**Calculated formation energy and lattice parameter a of crystals of space group Fd-3m that contain mercury**

Calculations with PBE in VASP gave the formation energy and lattice parameter a of 10 crystals of space group Fd-3m that contain mercury, which are listed here. The mean atomic mass in the table is taken from the chemical formula, not from the calculations.

| crystal | formation energy (eV/atom) | mean atomic mass (u) | a (Å) |
|---|---|---|---|
| Dy3CoHg2 | −0.157 | 157.94 | 13.12 |
| Zn2Cr7Al2Hg4 | 0.321 | 90.07 | 12.66 |
| Mn8Hg4B | 0.715 | 96.36 | 12.37 |
| TlCo2Hg3 | 0.439 | 154.00 | 12.34 |
| Ni2Hg3Ge | 0.085 | 131.96 | 11.77 |
| FeNi2Hg3 | 0.179 | 129.17 | 11.66 |
| Hg2Os2O7 | −0.744 | 81.24 | 10.40 |
| Hg2Ir2O7 | −0.594 | 81.60 | 10.35 |
| Hg2Pt2O7 | −0.430 | 82.12 | 10.33 |
| Hg2Ru2O7 | −0.724 | 65.03 | 10.31 |

At 13.12 Å, the lattice parameter a of Dy3CoHg2 is the largest in the set. That of Hg2Ru2O7, 10.31 Å, is the smallest. Where the mean atomic mass is higher, the lattice parameter a is usually larger as well. The tendency does not hold for Ni2Hg3Ge and Zn2Cr7Al2Hg4. The mean atomic mass of Ni2Hg3Ge is higher, 131.96 u against 90.07 u, but its lattice parameter a, 11.77 Å, is smaller than that of Zn2Cr7Al2Hg4, 12.66 Å.